Calculated density of states near the Fermi level and degree of spin polarisation near the Fermi level of crystals of two elements

Here the calculated density of states near the Fermi level and degree of spin polarisation near the Fermi level are shown for 6 crystals of two elements. The values come from LDA calculations carried out in GPAW. The calculations start from structures that were relaxed earlier with PBE+D3(BJ).

```
crystal  structure  DOS within 0.2 eV of the Fermi level (states/eV per atom)  degree of spin polarisation (%)
VTe2     CdI2 type                                                       0.88                              0.7
FeTe        P4/nmm                                                       0.86                              9.0
MoBr3     P6_3/mcm                                                       0.25                             44.1
CuCl2    CdI2 type                                                       1.28                             76.7
CoI2        P4/mmm                                                       1.90                             80.2
TiBr3          R-3                                                       0.72                             99.0
```

Knowing the density of states near the Fermi level of a crystal in this set says little about its degree of spin polarisation near the Fermi level. The highest degree of spin polarisation near the Fermi level in the table belongs to TiBr3 (99.0 %), and the lowest to VTe2 (0.7 %).